The table below lists the ionisation energy, band gap and electron affinity of 17 films with (100) faces. All values were calculated with HSE06@PBE in GPAW 26.7.0. The crystal structures used here had been relaxed beforehand with a different method, r2SCAN.

```
crystal	crystal structure	film	ionisation energy (eV)	band gap (eV)	electron affinity (eV)
LiC(100)	Immm	10.9 Å	6.908	4.64	2.3
Sr2MgWO6(100)	I4/m	8.2 Å	6.565	3.71	2.9
Ga2O3(100)	C2/m	17.9 Å	8.326	3.94	4.4
TaAlO4(100)	C2/m	17.4 Å	8.803	5.70	3.1
CdHgS2(100)	Pmn2_1	8.5 Å	6.543	2.20	4.3
MgCd2S3(100)	Pmn2_1	6.1 Å	6.705	3.15	3.6
ZrSe2(100)	Pca2_1	10.0 Å	4.566	1.74	2.8
AlInP2(100)	Pmn2_1	6.0 Å	5.958	1.86	4.1
HfGeO4(100)	Cmmm	12.9 Å	9.120	2.92	6.2
Cd2TeSe(100)	Pmn2_1	6.7 Å	5.931	2.17	3.8
Al2O3(100)	C2/m	5.7 Å	8.331	6.17	2.2
YClO(100)	P4/nmm	5.8 Å	7.131	5.37	1.8
MgZn2Te3(100)	Imm2	10.9 Å	5.838	2.70	3.1
CaSO4(100)	Cmcm	3.5 Å	8.434	6.83	1.6
Mg2SeS(100)	Pmmn	5.6 Å	5.292	1.38	3.9
Li2GePbS4(100)	I-42m	13.0 Å	6.801	2.78	4.0
AlIn2As3(100)	I-4m2	10.5 Å	5.292	1.41	3.9
```

Crystals with a larger band gap mostly have a higher ionisation energy as well, although this is a tendency and not a strict rule. YClO(100) and HfGeO4(100) go against this tendency. YClO(100) has the larger band gap of the two (5.37 eV against 2.92 eV), but its ionisation energy (7.131 eV) is lower than that of HfGeO4(100) (9.120 eV). The mean ionisation energy is 8.101 eV for the 7 crystals that contain oxygen and 5.983 eV for the others.